Here are the electron affinity, band gap and ionisation energy for 10 films that contain sulfur. All values were calculated with HSE06, using VASP. The relaxation of the structures was done separately, with PBEsol, before these calculations.

```
crystal,crystal structure,film,electron affinity (eV),band gap (eV),ionisation energy (eV)
Pb2SeS(11-20),R-3m,10.6 Å,4.2,0.47,4.7
Ru2Te3S(010),–,"13 Å, S at the surface",4.6,0.66,5.3
Cu2SnS3(010),Cc,11.4 Å,4.7,0.97,5.6
PdSeS(010),P2_1/c,5.7 Å,4.5,1.32,5.8
Sn2PbS3(11-20),P-3m1,8.2 Å,3.3,1.44,4.7
CuInS2(110),I-42d,7.8 Å,4.0,1.76,5.8
MgCdTeS(11-20),R3m,6.5 Å,3.4,2.85,6.3
RbAuS(100),Cmcm,16.5 Å,2.0,2.86,4.8
GeS2(110),I-42d,9.8 Å,4.3,3.09,7.4
Cd2SeS(11-20),P3m1,4.2 Å,3.4,3.22,6.6
```

On the whole, the ionisation energy tends to be higher where the band gap is larger. Compare RbAuS(100) and PdSeS(010): the band gap is larger for RbAuS(100) (2.86 eV, against 1.32 eV), but the ionisation energy is lower (4.8 eV, against 5.8 eV).